**Calculated effective hole masses of crystals of four elements**

Calculations with GPAW at the r2SCAN level yielded the effective hole masses reported below for 16 crystals of four elements. The geometries were taken from earlier relaxations performed with PBE. The column of mean atomic masses is derived from the formulas and is not a result of the calculations.

| crystal | structure | hole mass (mₑ) | mean atomic mass (u) |
|---|---|---|---|
| TiSnPb2O6 | Fm-3m | 0.84 | 68 |
| BaSrHf2O6 | Fm-3m | 1.26 | 68 |
| CsTlHBr | P4mm | 0.78 | 105 |
| Li7AgAuN3 | R3m | 1.55 | 33 |
| ZrHf2SnO8 | I-42m | 1.61 | 58 |
| AlGaSbAs | R3m | 0.14 | 73 |
| AlGa2SbAs2 | Cm | 0.13 | 73 |
| Mg2WGeO6 | R3 | 1.66 | 40 |
| CsRbMg2Cl6 | P-6m2 | 2.13 | 48 |
| ZrTiPb2O6 | P4mm | 0.58 | 65 |
| Si2GeSnO8 | P1 | 2.37 | 31 |
| Mg2ZnCdSe4 | P4mm | 0.45 | 68 |
| Al2GaBAs4 | Pm | 0.23 | 54 |
| GaInBi2O6 | P-6m2 | 1.35 | 70 |
| YAl2InO6 | R3 | 1.65 | 35 |
| LuYAl2O6 | R32 | 0.93 | 41 |

Of all entries, Si2GeSnO8 shows the largest effective hole mass, 2.37 mₑ, and AlGa2SbAs2 the smallest, 0.13 mₑ. The effective hole mass tends to decrease as the mean atomic mass increases, so that crystals whose mean atomic mass is higher mostly show a smaller effective hole mass. This trend does not hold for every pair, however. Of GaInBi2O6 and Al2GaBAs4, GaInBi2O6 has the higher mean atomic mass (70 u against 54 u), yet its effective hole mass (1.35 mₑ) is larger than that of Al2GaBAs4 (0.23 mₑ). The 3 crystals that contain arsenic have a mean effective hole mass of 0.17 mₑ, while the remaining ones average 1.32 mₑ. The present calculations say nothing about whether all of these crystals can be made, and some have so far been described only on paper.